The following table contains 9 crystals of space group P4/mmm. For each, the effective electron mass and minimum direct gap were computed with PBEsol in VASP.

```
crystal     electron mass (mₑ)  minimum direct gap (eV)
ZrSiGe2O6                 0.22                     1.22
Rb2LuTlCl6                0.84                     1.43
Sr3Hf2TiO9                0.67                     2.13
KNaTa2O6                  0.39                     2.33
ZrSn2Pb3O9                0.34                     2.34
SrTiSnPbO6                0.64                     2.35
RbHf2AlO6                 0.47                     2.52
Rb2ClF                    0.46                     4.77
K2CaZnF6                  0.57                     5.67
```

No crystal in the table exceeds the effective electron mass of Rb2LuTlCl6, which is 0.84 mₑ, and none falls below that of ZrSiGe2O6, which is 0.22 mₑ. For the crystals listed, the effective electron mass gives no reliable indication of the minimum direct gap. The 6 crystals that contain oxygen have a mean effective electron mass of 0.46 mₑ, compared with 0.62 mₑ for the remaining ones.